## Crystals of space group R3m that contain tellurium and their calculated formation energy and lattice parameter a

I used VASP 6.6.1 with optB88-vdW to calculate the formation energy and lattice parameter a of 9 crystals of space group R3m that contain tellurium, and the table lists the results. The mean atomic mass follows directly from the formula and does not depend on the calculations.

```
crystal   formation energy (eV/atom)   a (Å)  mean atomic mass (u)
Al2TeSe                      −0.6042  3.9576                  65.1
AlCuTe2                      −0.3066  4.3207                  86.4
Ga2TeSe                      −0.4399  3.9853                  86.5
Sc2GeTe4                     −0.9041  4.1080                  96.1
GeTe                         −0.1429  4.2353                 100.1
In2TeSe                      −0.3931  4.2393                 109.1
In2GeTe4                     −0.2243  4.2614                 116.1
GeSb2Te4                     −0.1225  4.3174                 118.1
GeBi2Te4                     −0.1822  4.3554                 143.0
```

GeBi2Te4 has the largest lattice parameter a in the table, at 4.3554 Å, while Al2TeSe has the smallest, at 3.9576 Å. The table shows a general trend of higher formation energies in crystals with larger lattice parameters a.

The tendency does not hold for AlCuTe2 and GeTe. The lattice parameter a is 4.3207 Å for AlCuTe2 and 4.2353 Å for GeTe, so it is larger for AlCuTe2, whereas the formation energy of AlCuTe2 (−0.3066 eV/atom) is lower than that of GeTe (−0.1429 eV/atom). Averaged over the 3 crystals that contain selenium, the lattice parameter a is 4.0607 Å. For the rest of the table, the mean is 4.2664 Å.